Here we look at 6 crystals of two elements. Their density and volume per atom, as listed below, are results of calculations with PBE, performed in VASP 6.6.1. We should point out that the mean atomic mass is simply obtained from the formula and was not calculated.

```
crystal    structure  density (g/cm³)  mean atomic mass (u)  volume per atom (Å³)
Sr3Si2          P6mm              2.1                  63.8                 50.56
Si2As3        P6/mmm              3.7                  56.2                 24.99
SiSe3           Imma              4.4                  66.2                 25.27
PtC3      Cu3Au type              9.9                  57.8                  9.71
MgF      zinc blende              2.2                  21.7                 15.99
LiCr3     Cu3Au type              5.9                  40.7                 11.42
```

Broadly speaking, the volume per atom decreases as the density increases in this set, so that a higher density generally means a smaller volume per atom. The tendency does not hold for every pair. Compare SiSe3 and MgF: SiSe3 has the higher density (4.4 g/cm³ against 2.2 g/cm³), while its volume per atom is larger (25.27 Å³ against 15.99 Å³).

The comparison of SiSe3 and MgF shows that a larger volume per atom does not always mean a lower density. The mean atomic mass of SiSe3 is 66.2 u, while that of MgF is 21.7 u. Dividing mass by volume per atom, we find that the heavier atoms of SiSe3 give it the higher density. Among these crystals, the volume per atom is largest for Sr3Si2 and smallest for PtC3, with values of 50.56 Å³ and 9.71 Å³ respectively.